### A survey of crystals of three elements: computed density and net spin moment per atom

For 18 crystals of three elements, the density and net spin moment per atom listed in the table are results of calculations carried out with VASP 6.6.1 at the LDA level. Mean atomic masses are included for reference and follow from the formulas rather than from any calculation.

```
crystal,density (g/cm³),mean atomic mass (u),net moment per atom (μB)
MgMn2S4 (spinel),3.752,37.49,0.57
Co2Cu11Ag3 (P3m1),9.903,71.28,0.18
NaCrO2 (C2/m),4.660,26.75,0.00
EuTiO3 (I4/mcm),7.316,49.56,1.35
CoPtIr (P3m1),18.810,148.74,0.52
NaCrO2 (R-3m),4.560,26.75,0.75
ZnCo2Au (C2/m),12.694,95.05,0.67
Mn2P2O7 (C2/m),3.907,25.80,0.91
VMnO4 (Cmcm),4.476,28.31,0.34
CoAu6Si (P4/mmm),16.762,158.60,0.00
Ce2SnS5 (Pbam),5.730,69.91,0.17
TmAgGe (P-62m),10.078,116.48,0.49
Co4Cu3Ag (P-6m2),9.928,66.78,0.69
Co2CuAg (Pmm2),10.093,72.32,0.76
TiCrN2 (P4/mmm),6.090,31.97,0.54
InFeO3 (P6_3/mmc),6.708,43.73,0.50
NaErS2 (R-3m),5.079,63.59,0.75
ScGa6Fe6 (Immm),7.983,61.41,0.72
```

Co2Cu11Ag3 and Co2CuAg have nearly the same mean atomic mass, 71.28 u and 72.32 u, but clearly different net spin moments per atom, 0.18 μB and 0.76 μB. Across the table, the mean atomic mass and the net spin moment per atom appear largely unrelated.